**Overview of mean nearest-neighbour distance, density and formation energy for crystals of space group P3m1 that contain tin**

The table below gives the mean nearest-neighbour distance, density and formation energy of 11 crystals of space group P3m1 that contain tin, all calculated with PBE in the unnamed plane-wave code.

| crystal | mean nearest-neighbour distance (Å) | density (g/cm³) | formation energy (eV/atom) |
|---|---|---|---|
| Si20SnC3 | 2.178 | 2.71 | 0.2200 |
| Si20Sn3C | 2.307 | 3.07 | 0.1356 |
| Si4Ge5Sn2C | 2.347 | 4.48 | 0.3032 |
| TiSiSnC | 2.226 | 4.69 | 0.6460 |
| MgSn2O3 | 2.133 | 4.86 | −1.4166 |
| SiGe3Sn2 | 2.552 | 4.93 | 0.1176 |
| CdSnTeSe | 2.810 | 5.20 | −0.3659 |
| ZrSiSnC | 2.298 | 5.36 | 0.5422 |
| HfSiSnC | 2.289 | 7.33 | 0.5930 |
| TiSnPb3C3 | 2.324 | 8.33 | 1.1078 |
| PtSiSnC | 2.157 | 8.81 | 0.1192 |

The formation energy and the density seem to vary quite independently of each other in these crystals. The series TiSiSnC 0.6460 eV/atom, ZrSiSnC 0.5422 eV/atom, HfSiSnC 0.5930 eV/atom shows no consistent trend in formation energy down the group. The formation energy is highest for TiSnPb3C3, at 1.1078 eV/atom, and lowest for MgSn2O3, at −1.4166 eV/atom.